**Table of computed surface energy, density of states near the Fermi level and work function for films with (010) faces**

We compute the surface energy, density of states near the Fermi level and work function of 6 films with (010) faces with PBE, using VASP, and collect the results in the table below.

| crystal | crystal structure | film | surface energy (J/m²) | DOS within 0.2 eV of the Fermi level (states/eV per atom) | work function (eV) |
|---|---|---|---|---|---|
| HfVSi4(010) | Amm2 | 3.6 Å | 1.90 | 1.2 | 4.529 |
| TiTaAl3Ag(010) | Amm2 | 6.0 Å | 1.70 | 0.6 | 4.179 |
| GaAlSb2(010) | Cm | 8.2 Å | 0.37 | 0.3 | 4.385 |
| PtRu2(010) | Immm | 3.8 Å | 2.68 | 1.8 | 5.169 |
| La6MgIn(010) | Cm | 5.6 Å | 0.79 | 1.8 | 2.865 |
| TiTaSi4(010) | Amm2 | 5.3 Å | 1.90 | 0.7 | 4.612 |

A larger work function mostly goes with a higher surface energy in this set. One exception is GaAlSb2(010): its work function is larger than that of TiTaAl3Ag(010) (4.385 eV against 4.179 eV), yet its surface energy is lower (0.37 J/m² against 1.70 J/m²). The work function ranges from 2.865 eV for La6MgIn(010) to 5.169 eV for PtRu2(010).